### Minimum direct gaps for a set of crystals that contain tellurium

The table covers 12 crystals that contain tellurium. Their minimum direct gaps were not measured but calculated, using WC as implemented in FLEUR. All crystal structures came from an earlier relaxation with HSE06. The column of mean atomic mass was derived from the chemical formula alone and was not calculated.

| crystal | minimum direct gap (eV) | mean atomic mass (u) |
|---|---|---|
| Mg3HgTe4 (P-43m) | 1.1 | 98 |
| ZnTe (P6_422) | 0.3 | 96 |
| Mg3CdTe4 (P-43m) | 1.7 | 87 |
| Al2HgTe4 (P-42m) | 0.8 | 109 |
| BeTe (zinc blende) | 3.6 | 68 |
| Ca5TeSe4 (I4/m) | 2.3 | 64 |
| Al2CdTe4 (P-42m) | 1.4 | 97 |
| GaCuTe2 (I-42d) | 0.2 | 97 |
| PbTe (rock salt) | 0.7 | 167 |
| AlCuTe2 (I-42d) | 1.1 | 86 |
| ZnAl2Te4 (P-42m) | 1.5 | 90 |
| ZnTe (wurtzite) | 1.1 | 96 |

Of all entries, BeTe had the largest minimum direct gap, at 3.6 eV, and GaCuTe2 the smallest, at 0.2 eV. In most pairs of crystals, the one with the larger minimum direct gap had the lower mean atomic mass. Mg3HgTe4 and ZnTe (P6_422) did not fit this. The minimum direct gap of Mg3HgTe4 was larger (1.1 eV against 0.3 eV), but its mean atomic mass, 98 u, was higher than the 96 u of ZnTe (P6_422).